# Density of states near the Fermi level, mean nearest-neighbour distance and band gap of crystals of space group P4/nmm

The table gives calculated values of the density of states near the Fermi level, mean nearest-neighbour distance and band gap for 11 crystals of space group P4/nmm. The calculations were done in the unnamed code with PBE+D3(BJ).

| crystal | DOS within 0.2 eV of the Fermi level (states/eV per atom) | mean nearest-neighbour distance (Å) | band gap (eV) |
|---|---|---|---|
| MnS | 0.63 | 2.2321 | 0.000 |
| CuSnO2 | 0.38 | 2.0209 | 0.000 |
| CuS | 0.88 | 2.2921 | 0.000 |
| WSe3 | 0.33 | 2.3488 | 0.000 |
| MoSO | 0.57 | 2.2479 | 0.000 |
| SnSO | 0.44 | 2.3951 | 0.000 |
| PtSO | 0.57 | 2.2797 | 0.000 |
| PbSO | 0.75 | 2.5202 | 0.000 |
| NiS | 1.06 | 2.2028 | 0.000 |
| FeS | 0.52 | 2.1557 | 0.000 |
| GeSO | 0.54 | 2.2643 | 0.000 |

The mean nearest-neighbour distance and the density of states near the Fermi level do not seem to be related in any clear way for these crystals. With 2.2921 Å and 2.2797 Å, CuS and PtSO are very close in mean nearest-neighbour distance. Their density of states near the Fermi level, however, is 0.88 states/eV per atom for CuS and 0.57 states/eV per atom for PtSO.